We calculated the electronic permittivity and minimum optical phonon frequency of 8 crystals of space group R3 with PBE, using VASP. The results are given in the table.

```
crystal,electronic relative permittivity,min. optical phonon at Γ (cm⁻¹)
Mg2TiSiO6,4.05,230
Mg2SiSnO6,3.58,189
Li2TiMoO6,5.77,153
Li2HfMoO6,5.60,142
ScAl2BiO6,5.24,126
LiNbMoO6,5.73,121
Al3GaS6,8.03,108
Zr3Si3N8,7.07,101
```

At 8.03, the electronic permittivity of Al3GaS6 is the highest in the set. The electronic permittivity of Mg2SiSnO6 is the lowest, at 3.58. The minimum optical phonon frequency tends to be lower in crystals whose electronic permittivity is higher. Compare Li2TiMoO6 and ScAl2BiO6. The electronic permittivity is 5.77 for Li2TiMoO6 and 5.24 for ScAl2BiO6. The minimum optical phonon frequency of Li2TiMoO6, 153 cm⁻¹, is nevertheless higher than that of ScAl2BiO6, 126 cm⁻¹.